Crystals that contain yttrium: computed mean nearest-neighbour distance and band gap

Listed below are the mean nearest-neighbour distance and band gap of 9 crystals that contain yttrium. The values were calculated with VASP at the r2SCAN level.

| crystal | structure | mean nearest-neighbour distance (Å) | band gap (eV) |
|---|---|---|---|
| Y5Ga3 | P6_3/mcm | 3.0272 | 0.0 |
| Y2Pt2GeSn | P-4m2 | 2.8167 | 0.0 |
| YFeCo | Imma | 2.6737 | 0.0 |
| LaYPt4Si4 | Cmmm | 2.5836 | 0.0 |
| Y2ScGaN4 | R-3m | 2.2920 | 1.0 |
| Y5GaN6 | P-6m2 | 2.2549 | 1.4 |
| YNbPb2O6 | P4/mmm | 2.1908 | 1.5 |
| LaY2Sc3O9 | Cm | 2.1390 | 3.8 |
| YAsO4 | I4_1/amd | 1.7960 | 4.7 |

Among the crystals listed, Y5Ga3 exhibits the largest mean nearest-neighbour distance, at 3.0272 Å, while YAsO4 exhibits the smallest, at 1.7960 Å. In most cases, the mean nearest-neighbour distance is smaller where the band gap is larger.